Table of maximum zone-centre phonon frequency without LO shift and refractive index for crystals that contain fluorine

Calculations with PBE+D3(BJ) in the unnamed plane-wave code gave the maximum zone-centre phonon frequency without LO shift and refractive index of the 10 crystals that contain fluorine listed here. The mean atomic mass was not a calculated result. It followed directly from the chemical formula.

| crystal | mean atomic mass (u) | max. phonon at Γ, no LO shift (cm⁻¹) | long-wavelength refractive index |
|---|---|---|---|
| AsH4F (Cmc2_1) | 16.33 | 3289 | 1.302 |
| PF5 (I4/m) | 20.99 | 924 | 1.381 |
| LiAsF4 (C2/m) | 26.31 | 452 | 1.656 |
| AsF5 (I4/m) | 28.32 | 728 | 1.445 |
| KF (rock salt) | 29.05 | 183 | 1.409 |
| GeF4 (I4/mmm) | 29.72 | 761 | 1.502 |
| NbF5 (I4/m) | 31.32 | 679 | 1.536 |
| BiF5 (I4/m) | 50.66 | 563 | 1.607 |
| PbF4 (I4/mmm) | 56.64 | 572 | 1.726 |
| LiYI2F2 (R3m) | 64.61 | 557 | 1.886 |

The refractive index ranged from 1.302 for AsH4F to 1.886 for LiYI2F2. The crystals with the higher refractive index generally also had the higher mean atomic mass. Compared with GeF4, LiAsF4 had a higher refractive index, 1.656 against 1.502, but a lower mean atomic mass, 26.31 u against 29.72 u, contrary to the tendency.